For 14 crystals that contain barium, we calculated the density of states near the Fermi level, band gap and density with LDA, running SIESTA. Here is what came out. The mean atomic mass is not a calculated result. It follows directly from the formula.

```
crystal                    DOS within 0.2 eV of the Fermi level (states/eV per atom)  band gap (eV)  mean atomic mass (u)  density (g/cm³)
BaAlCuH6 (F-43m)                                                                 0.1           0.00                    26              3.9
BaNaTi2O6 (P4/mmm)                                                               0.5           0.00                    35              5.0
BaCu3O4 (Cmmm)                                                                   0.4           0.00                    49              5.7
BaNaNb2O6 (P4/mmm)                                                               0.2           0.00                    44              5.8
BaGe2 (CdI2 type)                                                                0.1           0.00                    94              5.9
BaAl2SnO6 (P4/mmm)                                                               0.2           0.00                    41              6.4
Ba2TiNbO6 (P4/mmm)                                                               0.2           0.00                    51              6.6
BaNbO3 (cubic perovskite)                                                        0.2           0.00                    56              6.9
BaHfH6 (C2/m)                                                                    0.0           0.00                    40              7.4
BaZrNbPbO6 (P4mm)                                                                0.2           0.00                    62              7.6
Ba2TaAsO6 (P4/mmm)                                                               0.1           0.00                    63              7.6
BaPbO3 (R3m)                                                                     0.4           0.00                    79              8.3
Ba2TaIrO6 (P4/mmm)                                                               0.3           0.00                    74              9.5
BaPt2B2 (I4/mmm)                                                                 0.3           0.00                   110             10.8
```

On the whole, the density follows the mean atomic mass upward, although some crystals may not fit the trend. BaGe2 and BaHfH6 go against this. The mean atomic mass of BaGe2 is higher (94 u versus 40 u), but its density, 5.9 g/cm³, is lower than the 7.4 g/cm³ of BaHfH6. The lower density of BaGe2 comes entirely from how much space its atoms need. Its volume per atom is 26.7 Å³, against 9.0 Å³ for BaHfH6, which outweighs the heavier atoms of BaGe2. Likewise, BaCu3O4 has a higher mean atomic mass than BaAl2SnO6 (49 u and 41 u), while its density is lower, with 5.7 g/cm³ for BaCu3O4 and 6.4 g/cm³ for BaAl2SnO6. BaCu3O4 ends up less dense than BaAl2SnO6 despite its heavier atoms, because its volume per atom is 14.4 Å³ while that of BaAl2SnO6 is 10.5 Å³. The extra room per atom is enough to account for it. None of the other crystals reaches the density of BaPt2B2, which is 10.8 g/cm³, and none goes below that of BaAlCuH6, which is 3.9 g/cm³.

Not every crystal in this list is known to be makeable, and calculations like these cannot tell us. Some exist only on paper.